### Table of maximum atomic spin moment, density of states near the Fermi level and mean nearest-neighbour distance for films that contain cobalt

The table lists the maximum atomic spin moment, density of states near the Fermi level and mean nearest-neighbour distance of 9 films that contain cobalt, calculated with PBE in Quantum ESPRESSO.

| crystal | crystal structure | film | max. spin moment of an atom (μB) | DOS within 0.2 eV of the Fermi level (states/eV per atom) | mean nearest-neighbour distance (Å) |
|---|---|---|---|---|---|
| Co3W(111) | Cu3Au type | 4.1 Å | 0.9 | 1.19 | 2.3979 |
| FeCoNi(001) | – | 12 Å, Fe at the surface | 2.9 | 0.92 | 2.4416 |
| AlCo(10-10) | R-3m | 4.7 Å | 1.5 | 0.71 | 2.3864 |
| Mn2Fe3Co5(010) | – | 10 Å, Mn at the surface | 3.3 | 0.92 | 2.4196 |
| FeCo(010) | – | 10 Å, Fe at the surface | 2.9 | 0.88 | 2.4229 |
| CoRh(11-20) | WC type | 6.6 Å | 2.1 | 1.29 | 2.4783 |
| HfCoSi(110) | half-Heusler | 6.1 Å | 0.0 | 0.93 | 2.3658 |
| VCo2Si(110) | Heusler | 4.0 Å | 0.3 | 0.93 | 2.3172 |
| FeCo2(0001) | – | 12 Å, Co at the surface | 2.5 | 1.25 | 2.4952 |

In terms of maximum atomic spin moment, Mn2Fe3Co5(010) comes top with 3.3 μB and HfCoSi(110) bottom with 0.0 μB. The maximum atomic spin moment and the mean nearest-neighbour distance tend to go up and down together across the table.

CoRh(11-20) and Mn2Fe3Co5(010) run against this trend. The mean nearest-neighbour distance of CoRh(11-20) is larger (2.4783 Å versus 2.4196 Å), while its maximum atomic spin moment is smaller (2.1 μB versus 3.3 μB). Crystals that contain iron, of which there are 4, have a mean maximum atomic spin moment of 2.9 μB. The rest average 1.0 μB.